### Computed band gaps of crystals of space group Pmm2

Using GPAW 26.7.0 and HSE06@PBE, the band gaps were calculated for 13 crystals of space group Pmm2. The results are tabulated below. Before these calculations, all structures were relaxed with r2SCAN+D3(BJ). The mean atomic mass given in the table is derived from the composition alone.

```
crystal     mean atomic mass (u)  band gap (eV)
W3MoTe2Se6                   115           1.28
ZnSn7O8                       64           1.17
ZnSn5O6                       63           0.52
AlBAs2                        47           0.74
AlGa2BP4                      38           1.73
AlGa2BN4                      29           3.44
InB3PN3                       28           1.49
AlBP2                         25           0.97
AlB3AsN3                      22           1.76
GaB3PN3                       22           2.61
Al4B4AsN7                     20           2.16
AlB3PN3                       17           2.46
AlBN2                         16           3.65
```

The largest band gap in the table belongs to AlBN2 (3.65 eV), and the smallest to ZnSn5O6 (0.52 eV). The band gaps and mean atomic masses broadly run against each other: where the band gap is larger, the mean atomic mass is mostly lower. AlGa2BN4 and AlB3AsN3 run counter to this tendency. AlGa2BN4 has the larger band gap of the two, 3.44 eV against 1.76 eV, but a higher mean atomic mass, 29 u against 22 u.

Calculations of this type leave open whether all of these crystals can be made, and a number of them exist only on paper.